The following table summarises maximum shift of a host atom and density of states near the Fermi level for 12 point defects in crystals that contain barium. The values were computed in the unnamed plane-wave code at the PBE level.

| crystal | crystal structure | defect | max. shift of a host atom (Å) | DOS within 0.4 eV of the Fermi level (states/eV per atom) |
|---|---|---|---|---|
| Ba3Ti2TaO9 | P-3m1 | O vacancy (next to 1 Ta and 1 Ti), cell of 29 atoms | 0.131 | 0.31 |
| BaPd2As2 | P4/mmm | H interstitial, cell of 31 atoms | 0.135 | 0.37 |
| Ba2Hg3Pd7O14 | C2/m | Hg interstitial, cell of 27 atoms | 0.192 | 0.30 |
| Ba2PdO3 | Immm | O interstitial, cell of 31 atoms | 0.243 | 0.23 |
| Ba2YCu3O8 | P4/mmm | Cu vacancy (6-fold site), cell of 27 atoms | 0.254 | 0.70 |
| BaCaGa4P4 | P-3m1 | Ca interstitial, cell of 31 atoms | 0.284 | 0.20 |
| Ba2TiTaO6 | P4/mmm | Ti interstitial, cell of 31 atoms | 0.455 | 0.30 |
| Ba2VSbO6 | P4/mmm | Cu interstitial, cell of 31 atoms | 0.485 | 0.30 |
| Ba3Sr3GaBiO2 | P-4m2 | Sr vacancy (12-fold site), cell of 29 atoms | 0.526 | 0.36 |
| Ba4FeNiO8 | Pc | O vacancy (site 4 of 8), cell of 27 atoms | 0.739 | 0.24 |
| BaCaAl4 | Pmmm | Al-on-Ca antisite, cell of 24 atoms | 0.866 | 0.51 |
| BaSi2 | CdI2 type | Ba interstitial, cell of 55 atoms | 0.944 | 0.39 |

For the crystals listed, the maximum shift of a host atom shows no clear dependence on the density of states near the Fermi level. The 3 crystals that contain palladium have a mean maximum shift of a host atom of 0.190 Å, the others one of 0.520 Å. The largest maximum shift of a host atom in the table is found for the Ba interstitial in BaSi2 (0.944 Å), the smallest for the O vacancy in Ba3Ti2TaO9 (0.131 Å).